Calculated shear modulus and maximum zone-centre phonon frequency without LO shift of crystals of space group Ama2

The table lists the shear modulus and maximum zone-centre phonon frequency without LO shift of 13 crystals of space group Ama2, calculated with MACE-MPA-0 in MACE.

| crystal | shear modulus (GPa) | max. phonon at Γ, no LO shift (cm⁻¹) |
|---|---|---|
| Fe3RuW2 | 98.9 | 318.6 |
| VMnBe | 75.6 | 609.9 |
| Ni2CuSn | 52.0 | 226.1 |
| Mn2FeSn | 47.0 | 213.6 |
| NiCu2Sn | 44.4 | 207.7 |
| MgMn2Ir | 40.2 | 349.1 |
| VCu2Sn | 38.9 | 214.5 |
| MgCoO2 | 38.3 | 548.0 |
| Al4Sb2AsP | 31.9 | 384.8 |
| Ga4Sb2AsP | 30.7 | 341.8 |
| MgCuO2 | 21.0 | 559.2 |
| SnPb2Se4 | 9.8 | 209.0 |
| SnPb2Te4 | 4.3 | 163.8 |

Of all entries, the maximum zone-centre phonon frequency without LO shift is highest for VMnBe, at 609.9 cm⁻¹, and lowest for SnPb2Te4, at 163.8 cm⁻¹. Comparing shear modulus with maximum zone-centre phonon frequency without LO shift across the table reveals no clear trend. A close agreement in shear modulus between VCu2Sn (38.9 GPa) and MgCoO2 (38.3 GPa) is not reflected in their maximum zone-centre phonon frequency without LO shift, which is 214.5 cm⁻¹ for VCu2Sn and 548.0 cm⁻¹ for MgCoO2. Separating the table into the 6 crystals that contain tin and the rest gives mean values of maximum zone-centre phonon frequency without LO shift of 205.8 cm⁻¹ and 444.5 cm⁻¹, respectively.